# How films that contain lithium compare in minimum direct gap, electron affinity and ionisation energy

What follows are the calculated minimum direct gap, electron affinity and ionisation energy of 6 films that contain lithium. The method was r2SCAN+D3(BJ), and the program was GPAW. The geometries used here were relaxed in advance with PBE.

\begin{tabular}{lrrrrr}
\hline
crystal & crystal structure & film & minimum direct gap (eV) & electron affinity (eV) & ionisation energy (eV) \\
\hline
Li2InCuP2(001) & – & 7 Å, Li at the surface & 1.00 & 2.55 & 3.521 \\
LiBeAs(100) & P4/nmm & 7.5 Å & 1.97 & 2.66 & 4.310 \\
NaLiC2(100) & Imm2 & 8.1 Å & 4.00 & 0.85 & 4.848 \\
LiI(110) & rock salt & 12.8 Å & 4.48 & 1.74 & 6.215 \\
Li2CO3(001) & C2/c & 5.8 Å & 5.85 & 0.62 & 6.330 \\
LiGaSe2(11-20) & R3m & 4.1 Å & 3.05 & 3.54 & 6.561 \\
\hline
\end{tabular}

At the top of the minimum direct gap scale sits Li2CO3(001), with 5.85 eV. At the bottom sits Li2InCuP2(001), with 1.00 eV. As a rule, the minimum direct gap is smaller where the electron affinity is larger. The tendency does not hold for LiGaSe2(11-20) and Li2InCuP2(001). Of the two, LiGaSe2(11-20) has the larger electron affinity, at 3.54 eV compared with 2.55 eV. But its minimum direct gap of 3.05 eV is larger than the 1.00 eV of Li2InCuP2(001).